## Calculated formation energy, bulk modulus and density of crystals that contain niobium

The table lists 6 crystals that contain niobium with their formation energy, bulk modulus and density, calculated with PBE in VASP.

\begin{tabular}{lrrrr}
\hline
crystal & structure & formation energy (eV/atom) & bulk modulus (GPa) & density (g/cm³) \\
\hline
Ti2NbB6 & R-3m & -0.953 & 266.66 & 5.284 \\
Ta3NbC4 & Pm-3m & -0.641 & 319.96 & 12.633 \\
BaNb2PbO6 & Fm-3m & -2.451 & 174.01 & 7.544 \\
KNbO3 & R3m & -2.562 & 100.04 & 4.460 \\
Na2NbSbO6 & R3 & -2.060 & 74.21 & 4.383 \\
TaNbP4 & Cm & -0.712 & 157.40 & 6.857 \\
\hline
\end{tabular}

The density ranges from 4.383 g/cm³ for Na2NbSbO6 to 12.633 g/cm³ for Ta3NbC4. Crystals with a higher bulk modulus mostly have a higher density as well.

Ti2NbB6 and BaNb2PbO6 run against this. Ti2NbB6 has the higher bulk modulus (266.66 GPa against 174.01 GPa), but its density, 5.284 g/cm³, is lower than the 7.544 g/cm³ of BaNb2PbO6. Averaged over the 3 crystals that contain oxygen, the density is 5.462 g/cm³. Over the remaining crystals it is 8.258 g/cm³.